Listed are 12 crystals that contain lithium together with their Poisson's ratio and formation energy. The values were calculated in VASP with PBEsol.

| crystal | structure | Poisson's ratio | formation energy (eV/atom) |
|---|---|---|---|
| LiSbS2 | R-3m | 0.2479 | -0.7029 |
| Li7NbO6 | R3 | 0.2531 | -2.2250 |
| Li2H4BrClO2 | P2_1/m | 0.2619 | -1.3984 |
| LiHg | CsCl type | 0.2846 | -0.4291 |
| NaLiAl2O4 | C222_1 | 0.2851 | -2.6916 |
| LiAl2Rh | Heusler | 0.2853 | -0.7049 |
| LiTaNbAgO6 | R3 | 0.3005 | -2.3434 |
| Cs3LiF4 | Pm-3m | 0.3111 | -2.4814 |
| LiCoSeO | R3m | 0.3393 | -0.9849 |
| LiSc2Rh | Heusler | 0.3401 | -0.5244 |
| LiPt2S3 | R-3m | 0.3662 | -0.6163 |
| LiGaF4 | P-43m | 0.3817 | -2.6573 |

- The formation energy does not appear to follow the Poisson's ratio in any systematic way for the crystals listed here.
- The Poisson's ratio hardly distinguishes LiHg (0.2846) from NaLiAl2O4 (0.2851), whereas the formation energy does, being -0.4291 eV/atom for the former and -2.6916 eV/atom for the latter.
- Of all entries, the formation energy is highest for LiHg and lowest for NaLiAl2O4, the values being -0.4291 eV/atom and -2.6916 eV/atom respectively.